## Crystals that contain selenium: bulk modulus, effective hole mass and Young's modulus

Calculations with PBEsol in the unnamed code gave the bulk modulus, effective hole mass and Young's modulus of 13 crystals that contain selenium. The table shows the results. The mean atomic mass comes from the chemical formula, not from the calculations.

```json
[
  {"crystal": "CdCu2SiSe2S2", "structure": "Fmm2", "mean atomic mass (u)": 61.2, "bulk modulus (GPa)": 76.9, "hole mass (mₑ)": 0.39, "Young's modulus (GPa)": 74},
  {"crystal": "Zn2SeS", "structure": "R3m", "mean atomic mass (u)": 60.4, "bulk modulus (GPa)": 71.2, "hole mass (mₑ)": 0.30, "Young's modulus (GPa)": 82},
  {"crystal": "ZnSe", "structure": "R3m", "mean atomic mass (u)": 72.2, "bulk modulus (GPa)": 64.9, "hole mass (mₑ)": 0.26, "Young's modulus (GPa)": 74},
  {"crystal": "CaLa2Se4", "structure": "I-42d", "mean atomic mass (u)": 90.5, "bulk modulus (GPa)": 63.7, "hole mass (mₑ)": 0.69, "Young's modulus (GPa)": 89},
  {"crystal": "LaLuSe3", "structure": "Pnma", "mean atomic mass (u)": 110.2, "bulk modulus (GPa)": 60.7, "hole mass (mₑ)": 0.36, "Young's modulus (GPa)": 72},
  {"crystal": "Al2GeSe", "structure": "I-42d", "mean atomic mass (u)": 51.4, "bulk modulus (GPa)": 60.2, "hole mass (mₑ)": 0.52, "Young's modulus (GPa)": 79},
  {"crystal": "Zn4TeSe3", "structure": "R3m", "mean atomic mass (u)": 78.3, "bulk modulus (GPa)": 60.2, "hole mass (mₑ)": 0.22, "Young's modulus (GPa)": 71},
  {"crystal": "BeCd2Se3", "structure": "Cc", "mean atomic mass (u)": 78.5, "bulk modulus (GPa)": 59.0, "hole mass (mₑ)": 0.32, "Young's modulus (GPa)": 62},
  {"crystal": "BeCd5Se3S3", "structure": "P3m1", "mean atomic mass (u)": 75.3, "bulk modulus (GPa)": 58.8, "hole mass (mₑ)": 0.29, "Young's modulus (GPa)": 48},
  {"crystal": "AlCd2AgSe4", "structure": "I-42m", "mean atomic mass (u)": 84.4, "bulk modulus (GPa)": 56.3, "hole mass (mₑ)": 0.28, "Young's modulus (GPa)": 46},
  {"crystal": "Cd5Se4S", "structure": "R3m", "mean atomic mass (u)": 91.0, "bulk modulus (GPa)": 53.6, "hole mass (mₑ)": 0.16, "Young's modulus (GPa)": 43},
  {"crystal": "LiGa2AgSe4", "structure": "I-4", "mean atomic mass (u)": 71.3, "bulk modulus (GPa)": 47.6, "hole mass (mₑ)": 0.37, "Young's modulus (GPa)": 48},
  {"crystal": "Tl3BiSe3", "structure": "R3m", "mean atomic mass (u)": 151.3, "bulk modulus (GPa)": 22.9, "hole mass (mₑ)": 0.27, "Young's modulus (GPa)": 23}
]
```

There is a trend between the bulk modulus and the Young's modulus. Crystals with a higher bulk modulus mostly show a higher Young's modulus. CdCu2SiSe2S2 and CaLa2Se4 go against this trend. CdCu2SiSe2S2 has the higher bulk modulus of the two, 76.9 GPa against 63.7 GPa. Yet its Young's modulus is lower: 74 GPa against 89 GPa. In this table, the Young's modulus of CaLa2Se4 is the highest, at 89 GPa. That of Tl3BiSe3 is the lowest, at 23 GPa.